For 8 crystals of space group Immm that contain oxygen, the table gives the volume per atom and net spin moment per atom as calculated with HSE06 in the unnamed plane-wave code.

```
crystal,volume per atom (Å³),net moment per atom (μB)
Mg2NiO3,9.186,0.000
Mg2VO3,9.502,0.000
Ti3VO8,10.136,0.083
HfVSn2O8,11.593,0.083
Ir3WO8,10.799,0.084
Ti3WO8,10.578,0.167
BaY2NiO5,13.596,0.222
Sr2MnO3,14.711,0.573
```

On the whole, the net spin moment per atom is larger where the volume per atom is larger. Against this tendency, HfVSn2O8 has a larger volume per atom than Ti3WO8 (11.593 Å³ against 10.578 Å³) and still a smaller net spin moment per atom (0.083 μB against 0.167 μB).